The table below collects the ionisation energy and band gap of 8 sheets that contain bromine, all of which were calculated at the PBE level with Quantum ESPRESSO. The crystal structures used here had previously been relaxed with PBEsol.

```
crystal,ionisation energy (eV),band gap (eV)
GeSnPBr,5.2,0.84
NiRuBr6,5.8,0.30
Ge2IBr3,6.1,2.08
Mg2SnBr6,6.2,2.96
GeBr2,6.3,2.31
ZnHgBr4,6.7,2.00
ZnCdBr4,7.0,3.46
CaZnBr4,7.3,3.46
```

The 3 crystals that contain zinc have a mean band gap of 2.97 eV, compared with 1.70 eV for the remainder. On the whole, the ionisation energy and the band gap rise together: where the ionisation energy is higher, the band gap is usually larger too. One pair that goes against it is ZnHgBr4 and Mg2SnBr6. Although ZnHgBr4 has the higher ionisation energy, 6.7 eV compared with 6.2 eV, its band gap of 2.00 eV is smaller than the 2.96 eV of Mg2SnBr6.